Calculated density of states near the Fermi level and formation energy for crystals that contain tin

We calculated density of states near the Fermi level and formation energy for 7 crystals that contain tin with PBEsol, using Quantum ESPRESSO 7.5, and put the results in the table below. Just to be clear, the mean atomic mass comes from the formula, not from the calculations.

```
crystal   structure  mean atomic mass (u)  DOS within 0.2 eV of the Fermi level (states/eV per atom)  formation energy (eV/atom)
ZrGe5Sn4        R3m                  92.9                                                       0.22                        0.16
Ni2CuSn     Heusler                  74.9                                                       0.53                       -0.16
Si3Sn2C        P3m1                  55.6                                                       0.15                        0.37
MnNiRhSn      F-43m                  83.8                                                       0.74                       -0.25
Si2GeSn2        R3m                  73.2                                                       0.04                        0.13
Cu2PdSn      P2_1/m                  88.1                                                       0.35                       -0.22
In2CuSn2       C2/c                 106.1                                                       0.40                       -0.02
```

Density of states near the Fermi level and formation energy mostly pull in opposite directions in this table. It doesn't hold for ZrGe5Sn4 compared with Si2GeSn2. Its density of states near the Fermi level is higher (0.22 states/eV per atom against 0.04 states/eV per atom), yet its formation energy, at 0.16 eV/atom, is higher than that of Si2GeSn2, at 0.13 eV/atom.